Formation energy, density and band gap in crystals of space group P2_1/c, computed values

For 12 crystals of space group P2_1/c, formation energy, density and band gap were computed using PBE in VASP, and the results are collected below.

```
crystal    formation energy (eV/atom)  density (g/cm³)  band gap (eV)
LuTaO4                         -3.212            9.216          3.755
BaSnS2                         -1.317            4.382          1.615
ZnP2                           -0.262            3.497          0.746
SnSiO4                         -2.033            5.754          1.826
CuCl2                          -0.460            3.522          0.000
WMoC                           -0.136           12.833          0.000
WS3                            -0.326            4.114          0.844
CdP2                           -0.137            4.009          0.499
Pb2Bi2O5                       -1.094            8.906          2.239
Mg3P2O8                        -2.659            2.661          5.129
La2MgTiO6                      -3.293            5.932          3.197
HgP2                            0.037            6.055          0.000
```

Sorting by formation energy puts the crystals roughly, but not strictly, in order of falling band gap. ZnP2 and CuCl2 go against this: ZnP2 has the higher formation energy (-0.262 eV/atom against -0.460 eV/atom), yet its band gap is larger, 0.746 eV against 0.000 eV. Likewise for Mg3P2O8 against La2MgTiO6: the formation energy of Mg3P2O8 is higher, -2.659 eV/atom against -3.293 eV/atom, yet its band gap is larger, 5.129 eV against 3.197 eV.